Calculated maximum atomic spin moment and volume per atom of crystals of space group Pnma

This table covers 7 crystals of space group Pnma. For each crystal it gives the maximum atomic spin moment and volume per atom. The values come from calculations with PBE+U in VASP.

```
crystal  max. spin moment of an atom (μB)  volume per atom (Å³)
LuCoO3                                0.0                  10.1
CrTlO3                                2.9                  11.7
HfMnO3                                4.6                  12.0
VMnAgO4                               4.6                  13.1
Mn2SO4                                4.6                  14.5
EuPt4C                                6.7                  16.9
EuZrSe3                               6.7                  26.1
```

Crystals with a larger maximum atomic spin moment mostly have a larger volume per atom as well. No crystal in the table has a volume per atom above that of EuZrSe3, which is 26.1 Å³. No crystal has one below that of LuCoO3, which is 10.1 Å³.